Computed defect formation energy, outward shift of the neighbours and maximum shift of a host atom of cobalt vacancies

The table below lists the defect formation energy, outward shift of the neighbours and maximum shift of a host atom of 11 cobalt vacancies, all calculated with PBEsol in the unnamed plane-wave code.

| crystal | crystal structure | defect | defect formation energy (eV) | mean outward shift of neighbours (Å) | max. shift of a host atom (Å) |
|---|---|---|---|---|---|
| TaCo4Ir | F-43m | Co vacancy, cell of 23 atoms | 1.2 | -0.11 | 0.1 |
| Co3RuSi4 | R3 | Co vacancy, cell of 31 atoms | 1.3 | -0.03 | 0.1 |
| Co3IrSi4 | R3 | Co vacancy, cell of 31 atoms | 1.4 | -0.03 | 0.1 |
| Co7RuSi8 | R3 | Co vacancy (site 2 of 3), cell of 31 atoms | 1.6 | -0.03 | 0.1 |
| ZrCo2Si2 | I4/mmm | Co vacancy, cell of 24 atoms | 1.6 | -0.25 | 0.3 |
| Fe2Co3Cu3 | P4mm | Co vacancy (next to 4 Co, 4 Cu and 4 Fe), cell of 31 atoms | 1.7 | -0.01 | 0.0 |
| FeCo2Ni | P3m1 | Co vacancy (next to 9 Co and 3 Fe), cell of 35 atoms | 2.1 | -0.02 | 0.0 |
| Nb2Co9W | R3m | Co vacancy (site 3 of 3), cell of 35 atoms | 2.1 | -0.02 | 0.1 |
| LiCoO2 | R-3m | Co vacancy, cell of 27 atoms | 2.2 | 0.18 | 0.2 |
| TiCo6Mo | P-6m2 | Co vacancy (site 1 of 2), cell of 23 atoms | 2.2 | -0.01 | 0.1 |
| Co5NiS8 | F-43m | Co vacancy (6-fold site), cell of 27 atoms | 2.6 | 0.04 | 0.1 |

The defect formation energy is highest for the Co vacancy in Co5NiS8 and lowest for the Co vacancy in TaCo4Ir, with values of 2.6 eV and 1.2 eV respectively. Taken as a whole, the entries with a larger outward shift of the neighbours also show a higher defect formation energy in most cases.

One departure concerns the Co vacancy in Co3RuSi4 and the Co vacancy in ZrCo2Si2. The outward shift of the neighbours is -0.03 Å for the Co vacancy in Co3RuSi4 and -0.25 Å for the Co vacancy in ZrCo2Si2, while the defect formation energy is 1.3 eV and 1.6 eV respectively, so the defect formation energy of the Co vacancy in Co3RuSi4 is lower despite the larger outward shift of the neighbours. The 4 crystals that contain silicon have a mean defect formation energy of 1.5 eV, compared with 2.0 eV for the others. All defects considered here are neutral. Their energies are given for atoms exchanged with the pure elements.